Calculated mean nearest-neighbour distance, band gap and density of crystals of space group C2/m

Consider the following 9 crystals of space group C2/m. Their mean nearest-neighbour distance, band gap and density were calculated using VASP 6.6.1 at the r2SCAN+D3(BJ) level, and the results are given in the table.

| crystal | mean nearest-neighbour distance (Å) | band gap (eV) | density (g/cm³) |
|---|---|---|---|
| Bi | 3.228 | 0.00 | 10.58 |
| TaTe2 | 2.736 | 0.00 | 9.10 |
| NbSnS4 | 2.492 | 0.00 | 4.33 |
| BiTe2 | 2.869 | 0.52 | 7.32 |
| CuCl2 | 2.277 | 0.66 | 3.52 |
| BiSe2 | 2.606 | 0.97 | 7.30 |
| Zr3HfS8 | 2.551 | 1.19 | 4.35 |
| BiS2 | 2.432 | 1.33 | 6.31 |
| Sb2Se5 | 2.627 | 1.35 | 4.65 |

- Crystals with a higher density tend, on the whole, to have a larger mean nearest-neighbour distance as well.
- This does not hold for every pair. Although the density of BiS2 (6.31 g/cm³) is higher than that of Zr3HfS8 (4.35 g/cm³), the mean nearest-neighbour distance of BiS2 is smaller: 2.432 Å against 2.551 Å.
- The mean nearest-neighbour distance is largest for Bi (3.228 Å) and smallest for CuCl2 (2.277 Å).